**Formation energy, minimum direct gap and mean nearest-neighbour distance across crystals of three elements**

We ran r2SCAN in VASP on 11 crystals of three elements. What came out is the formation energy, minimum direct gap and mean nearest-neighbour distance you see in the table. One column doesn't come from the calculations: the mean atomic mass. You get that from the formula.

| crystal | structure | formation energy (eV/atom) | minimum direct gap (eV) | mean nearest-neighbour distance (Å) | mean atomic mass (u) |
|---|---|---|---|---|---|
| TiSi3O8 | Immm | −2.953 | 2.253 | 1.78 | 21.68 |
| Sc5B2N7 | R3m | −1.171 | 2.338 | 1.88 | 24.60 |
| BaLiF3 | cubic perovskite | −3.836 | 7.397 | 2.15 | 40.25 |
| ScInN2 | Pmc2_1 | −1.021 | 2.569 | 2.12 | 46.95 |
| Sn2SO3 | R-3m | −1.355 | 2.371 | 2.18 | 52.91 |
| Al7Sb2As5 | R3m | −0.488 | 1.075 | 2.49 | 57.64 |
| Ba4Nb2O9 | P-3m1 | −3.174 | 3.521 | 2.17 | 58.61 |
| ZnIn2S4 | I-4 | −0.821 | 2.095 | 2.39 | 60.47 |
| HfZnN2 | P3m1 | −1.254 | 3.028 | 2.03 | 67.97 |
| KTlBr2 | P-3m1 | −1.550 | 3.714 | 3.31 | 100.82 |
| TlGeI3 | Cmcm | −0.624 | 2.011 | 3.10 | 131.54 |

For the minimum direct gap, the two ends are BaLiF3 at 7.397 eV and Al7Sb2As5 at 1.075 eV. Now compare the formation energy with the minimum direct gap. A higher formation energy mostly comes with a smaller minimum direct gap. Here's an exception. The formation energy of ScInN2, −1.021 eV/atom, is higher than the −2.953 eV/atom of TiSi3O8. Even so, the minimum direct gap of ScInN2 is larger: 2.569 eV, where TiSi3O8 has 2.253 eV.